**Table: distance to the site's neighbours and change in volume per atom for point defects in crystals that contain tellurium**

Here we have 18 point defects in crystals that contain tellurium. For each one the table gives the distance to the site's neighbours and change in volume per atom. These are calculated values, from LDA runs in CP2K 2026.2.

```
crystal     crystal structure                                              defect  mean distance to neighbours (Å)  change in volume (%)
CdHgTeS                  P3m1     25% V, +0.8% biaxial strain in the (0001) plane                             2.53                  −1.4
HgTe              zinc blende                          As-doped, cell of 32 atoms                             2.55                  −1.7
GaCuHg2Te4                I-4                          Zn-doped, cell of 40 atoms                             2.62                   1.1
Zn3CdTe4                   Pm                                            8.33% Al                             2.65                   1.2
GeSb2Te2S2                R3m                          Mg-doped, cell of 28 atoms                             2.79                  −1.8
Bi2Te2S                  R-3m                          As-doped, cell of 35 atoms                             2.79                  −1.6
Sb4Te5Se                 P2/m                                              25% Si                             2.81                  −5.8
Mo4Te5Se3                P3m1                          Sb-doped, cell of 36 atoms                             2.84                   2.3
VMo3Te6S2                Pmm2                                            8.33% Bi                             2.84                   0.4
CdHgTeSe                 P3m1                                            11.1% Cl                             2.86                   1.2
BiTe                    P-3m1                                            16.7% Se                             2.91                  −2.7
Bi2Te3                   R-3m                          Ge-doped, cell of 35 atoms                             3.00                  −1.7
Sb2Te3                   R-3m    4.76% Bi, +3% biaxial strain in the (0001) plane                             3.04                   0.7
Te                     P3_221  11.1% Bi, +1.6% biaxial strain in the (0001) plane                             3.05                  −3.3
Ge2Sb2Te5               P-3m1                                               5% Br                             3.07                  −0.5
Sb2Te2S                   R3m  7.14% Bi, +1.2% biaxial strain in the (0001) plane                             3.12                  −0.6
SbTe                    P-3m1                          Cl-doped, cell of 36 atoms                             3.22                  −0.4
RbMo3Te3               P6_3/m                          Cs-doped, cell of 28 atoms                             3.70                   1.8
```

In this set, Sb-doped Mo4Te5Se3 has the largest change in volume per atom: 2.3 %. Sb4Te5Se with 25% Si lies at the other end, with −5.8 %. Now compare distance to the site's neighbours and change in volume per atom. In this table there is no clear relation between them. The distance to the site's neighbours of Sb2Te3 with 4.76% Bi is 3.04 Å. That of Te with 11.1% Bi is 3.05 Å, almost the same. The change in volume per atom values are 0.7 % and −3.3 %. These differ clearly.